For 9 crystals of space group P4mm, the formation energy, mean nearest-neighbour distance and density of states near the Fermi level were calculated with r2SCAN+rVV10 using VASP. The results are collected in the following table.

```
crystal,formation energy (eV/atom),mean nearest-neighbour distance (Å),DOS within 0.2 eV of the Fermi level (states/eV per atom)
Cu2Ag2TeSe,-0.0525,2.6731,0.07
CdGeSe2,-0.0845,2.7281,0.21
CdSnSe2,-0.2915,2.7475,0.13
CdPbSe2,-0.4154,2.7742,0.12
Nb2W2CN,-0.5947,2.1753,0.29
CdCuPb2O4,-1.0390,2.1578,0.23
MgZn2CdO4,-1.4587,2.0256,0.05
CrReO6,-1.5665,1.7380,0.36
BaSrPb2O6,-1.9575,2.2851,0.15
```

There is a general tendency for the formation energy to be higher in crystals with a larger mean nearest-neighbour distance. The tendency does not hold for CdPbSe2 and Cu2Ag2TeSe: with 2.7742 Å the mean nearest-neighbour distance of CdPbSe2 is larger than the 2.6731 Å of Cu2Ag2TeSe, while the formation energy of CdPbSe2, −0.4154 eV/atom, is lower than that of Cu2Ag2TeSe, −0.0525 eV/atom.